### Computed formation energy, lattice parameter a and density for crystals of space group P4/mmm that contain bromine

Listed below are the formation energy, lattice parameter a and density of 8 crystals of space group P4/mmm that contain bromine, as calculated with SevenNet-l3i5 in SevenNet 0.13.0. The mean atomic mass is not a result of the calculations. It follows directly from the chemical formula.

| crystal | formation energy (eV/atom) | a (Å) | density (g/cm³) | mean atomic mass (u) |
|---|---|---|---|---|
| RbFeBr4 | −0.8456 | 5.0466 | 3.8 | 76.8 |
| Mg2SnPBr3 | −0.9050 | 5.6683 | 4.0 | 62.6 |
| Cs2CuPBr6 | −0.9489 | 5.2786 | 4.5 | 84.0 |
| Cs2AuPBr6 | −0.9219 | 5.3486 | 4.9 | 97.3 |
| CsPbIBr2 | −1.2969 | 6.0213 | 4.5 | 125.4 |
| Cs2AgPBr6 | −0.9848 | 5.3775 | 4.4 | 88.4 |
| DyBi2BrO4 | −2.0225 | 3.9170 | 8.4 | 90.5 |
| KFeBr4 | −0.8162 | 5.0081 | 3.4 | 69.1 |

No clear connection between lattice parameter a and mean atomic mass can be seen in these data. At the top end of the lattice parameter a range stands CsPbIBr2 with 6.0213 Å. The bottom end is DyBi2BrO4 with 3.9170 Å. The lattice parameter a shows no steady trend down the group: Cs2CuPBr6 5.2786 Å, Cs2AgPBr6 5.3775 Å, Cs2AuPBr6 5.3486 Å. Calculations of this kind do not show whether all of these crystals can be made. Some of them exist only on paper.